We consider 11 crystals that contain caesium. Their heat capacity at 300 K, band gap and volume per atom, given in the table, are results of PBEsol calculations carried out in VASP.

```
crystal                    isobaric heat capacity at 300 K (J/(K·mol of atoms))  band gap (eV)  volume per atom (Å³)
CsCaH3 (cubic perovskite)                                                  16.8          2.869                18.751
CsRb3Pd2C4 (Cm)                                                            21.6          1.545                26.496
CsRbPdC2 (P3m1)                                                            21.6          1.618                27.190
Cs2LiBiCl6 (Fm-3m)                                                         26.1          3.538                28.844
Cs2KLa3S6 (C2/m)                                                           24.3          2.428                30.659
Cs2InAgBr6 (Fm-3m)                                                         25.6          0.000                32.510
Cs3RbCl4 (Pm-3m)                                                           26.0          4.765                39.799
CsKBr2 (P4/mmm)                                                            26.7          4.057                41.956
CsRb2I3 (P-3m1)                                                            27.5          3.518                42.997
Cs3RbBr4 (Pm-3m)                                                           26.2          4.227                45.262
CsK3I4 (Pm-3m)                                                             26.4          3.664                47.191
```

Of the crystals in the table, CsRb2I3 has the highest heat capacity at 300 K, at 27.5 J/(K·mol of atoms), and CsCaH3 the lowest, at 16.8 J/(K·mol of atoms). In most cases, the crystals whose volume per atom is larger are also those whose heat capacity at 300 K is higher. The tendency does not hold in every case. Compare Cs2InAgBr6 and Cs2LiBiCl6: the former has the larger volume per atom (32.510 Å³ against 28.844 Å³), but its heat capacity at 300 K is lower (25.6 J/(K·mol of atoms) against 26.1 J/(K·mol of atoms)). Measured band gaps are usually larger than those calculated with PBEsol.